# Band gap, lattice parameter a and formation energy for a set of crystals of space group R3m that contain arsenic

This table gives the band gap, lattice parameter a and formation energy for 16 crystals of space group R3m that contain arsenic. The values come from calculations with optB88-vdW, done in CP2K 2026.2. The mean atomic mass depends only on the formula, not on the calculations.

```
crystal       band gap (eV)  mean atomic mass (u)   a (Å)  formation energy (eV/atom)
ScInAsCl              1.405                    68  4.1097                       -1.04
ScZnAsSe              1.242                    66  4.1899                       -0.83
AlInAsCl              1.181                    63  4.0696                       -0.57
GaInAsCl              0.979                    74  4.0781                       -0.47
Al3Ga2As5             0.742                    60  4.0689                       -0.51
Ga2B3As5              0.264                    55  3.6810                        0.08
Al6GaSbAs6            0.234                    57  4.1104                       -0.53
ZnBiAsSe              0.204                   107  4.1080                       -0.25
AlGa4As5              0.166                    68  4.0811                       -0.39
GaBSbAs               0.000                    69  3.3565                        0.22
Al3In2Sb2As3          0.000                    78  4.3194                       -0.31
Al3In2As3N2           0.000                    56  3.8262                       -0.32
ZnTlAsSe              0.000                   106  4.3279                       -0.20
Ga2In3As5             0.000                    86  4.2754                       -0.24
Al6GaBiAs6            0.000                    64  4.1279                       -0.48
ZnInAsSe              0.000                    84  4.2612                       -0.43
```

The band gap averages 1.188 eV over the 3 crystals that contain chlorine. Over the rest it averages 0.219 eV. Most crystals with a larger band gap have a lower formation energy. The rule is not strict. The tendency fails for Ga2B3As5 and Al6GaBiAs6. Of the two, Ga2B3As5 has the larger band gap, with 0.264 eV against 0.000 eV. But the formation energy of Ga2B3As5 is higher: 0.08 eV/atom against -0.48 eV/atom.

These results say nothing about whether each crystal can be made. Some have so far only been described on paper.